Overview of lattice parameter c and Grüneisen parameter in crystals of space group C2

All 8 crystals of space group C2 in the table were calculated in VASP with PBEsol, and the lattice parameter c and Grüneisen parameter given are the resulting values.

| crystal | c (Å) | Grüneisen parameter at 300 K |
|---|---|---|
| TeSe | 7.232 | 1.04 |
| TeSe5 | 7.111 | 1.05 |
| LaYNb2O8 | 5.107 | 1.58 |
| Ta4AsP3 | 4.728 | 1.44 |
| ScInSi2O7 | 4.717 | 0.43 |
| YScSi2O7 | 4.695 | 0.35 |
| TaNb3P4 | 4.692 | 1.38 |
| Ta3NbP4 | 4.684 | 1.40 |

There is no clear trend linking the Grüneisen parameter to the lattice parameter c in this set. LaYNb2O8 has the largest Grüneisen parameter in the table, at 1.58, while YScSi2O7 has the smallest Grüneisen parameter, at 0.35.